Films with (11-20) faces: net spin moment per atom and density of states near the Fermi level

This table holds calculated net spin moment per atom and density of states near the Fermi level for 18 films with (11-20) faces. The method is r2SCAN, and the program is the unnamed code. The geometries come from an earlier relaxation with PBEsol, not from the method used for the values.

| crystal | crystal structure | film | net moment per atom (μB) | DOS within 0.2 eV of the Fermi level (states/eV per atom) |
|---|---|---|---|---|
| Ta2Nb3VC3(11-20) | – | 9 Å, V at the surface | 0.2 | 0.43 |
| CoCu2Ag(11-20) | P3m1 | 7.8 Å | 0.5 | 0.42 |
| HfVN2(11-20) | P-6m2 | 3.6 Å | 0.6 | 0.45 |
| CoW(11-20) | WC type | 5.4 Å | 0.7 | 0.97 |
| CoCu2Ru(11-20) | P3m1 | 7.7 Å | 0.7 | 0.70 |
| Ni6Pt(11-20) | R-3m | 3.8 Å | 0.8 | 1.19 |
| TaCo2Cu(11-20) | P3m1 | 8.0 Å | 0.8 | 0.91 |
| Co3Ru4(11-20) | R-3m | 5.2 Å | 0.9 | 1.13 |
| CoCu(11-20) | WC type | 6.1 Å | 0.9 | 0.54 |
| CoNiPd(11-20) | P3m1 | 7.8 Å | 1.0 | 0.81 |
| LiFeO2(11-20) | R-3m | 5.6 Å | 1.1 | 0.56 |
| TiMnSb2(11-20) | – | 8 Å, Ti at the surface | 1.2 | 0.56 |
| Fe3Ge2(11-20) | P-6m2 | 3.9 Å | 1.5 | 0.65 |
| FeCoNi(11-20) | P3m1 | 6.2 Å | 1.8 | 0.85 |
| MnFeNiPt(11-20) | R3m | 8.0 Å | 1.9 | 0.68 |
| FeCo5(11-20) | P-6m2 | 6.1 Å | 2.0 | 0.76 |
| FeCo2(11-20) | P-6m2 | 6.1 Å | 2.2 | 0.75 |
| MnFeNi(11-20) | P3m1 | 3.6 Å | 2.5 | 0.61 |

- The net spin moment per atom ranges from 0.2 μB for Ta2Nb3VC3(11-20) up to 2.5 μB for MnFeNi(11-20).
- The net spin moment per atom and the density of states near the Fermi level vary here without any clear connection.
- Of the crystals here, 7 contain iron. The net spin moment per atom averages 1.9 μB among them and 0.8 μB among the rest.